Calculations with PBEsol in Quantum ESPRESSO supplied the density of states near the Fermi level and work function shown below for 10 films that contain cadmium.

| crystal | crystal structure | film | DOS within 0.2 eV of the Fermi level (states/eV per atom) | work function (eV) |
|---|---|---|---|---|
| CdNiSn2(10-10) | – | 7 Å, Sn at the surface | 0.6 | 4.214 |
| In4CdAu(110) | – | 9 Å, Cd at the surface | 0.4 | 4.111 |
| CdCoTe2(11-20) | R3m | 6.4 Å | 1.0 | 4.952 |
| Sr2CdSnP2(100) | – | 9 Å, Cd at the surface | 0.4 | 3.697 |
| Sc4CdPb(11-20) | P-6m2 | 10.0 Å | 1.4 | 3.760 |
| Cd2Au3(001) | C2/m | 14.2 Å | 0.3 | 4.479 |
| Ta9Ga4Cd2(100) | – | 10 Å, Cd at the surface | 0.8 | 4.463 |
| Al3Cd2B10(11-20) | – | 8 Å, Cd at the surface | 0.2 | 4.397 |
| Al4Cd(10-11) | R-3m | 5.0 Å | 0.3 | 4.071 |
| CdAg3(0001) | P6_3/mmc | 9.5 Å | 0.4 | 4.629 |

Of the crystals listed, CdCoTe2(11-20) has the largest work function, at 4.952 eV, and Sr2CdSnP2(100) the smallest, at 3.697 eV. No consistent connection between the density of states near the Fermi level and the work function can be seen among these crystals.